For 18 crystals that contain nickel, the degree of spin polarisation near the Fermi level and density of states near the Fermi level were calculated with r2SCAN, using VASP, and are listed in the table. These calculations start from structures that had already been relaxed with PBEsol.

```
crystal      structure  degree of spin polarisation (%)  DOS within 0.2 eV of the Fermi level (states/eV per atom)
NiIr              P3m1                             33.6                                                      1.221
CrNi3            P-6m2                             36.4                                                      1.182
CoNiPt4Ru2        R-3m                             18.0                                                      1.100
CoNi3             R-3m                             73.8                                                      1.052
TaCoNiRu         F-43m                             52.0                                                      0.941
Fe2CoNi         I4/mmm                             71.8                                                      0.925
NiAg              R-3m                             61.6                                                      0.884
Co2NiPd         P4/mmm                             64.5                                                      0.807
CoNiPt            I4mm                             61.6                                                      0.806
Mn2Co3Ni3        P-4m2                             42.7                                                      0.752
FeNiPt2          P-6m2                             53.5                                                      0.712
MnFeCo2Ni4       P-4m2                             56.7                                                      0.656
Fe4Ni             I4/m                             60.0                                                      0.615
Fe2Co3Ni3         P4mm                             58.2                                                      0.594
Al5Ni2IrRu        Pmm2                             21.0                                                      0.514
MnAl2Ni3        P4/mmm                             28.7                                                      0.493
Fe2CoNi5          Pmmm                             34.1                                                      0.427
Fe2CoNi2Pt3       Cmmm                             35.2                                                      0.399
```

In this table, the degree of spin polarisation near the Fermi level and the density of states near the Fermi level show no clear relation to each other.

Calculations of this kind do not show whether all of these crystals can be made, and some of them exist only on paper.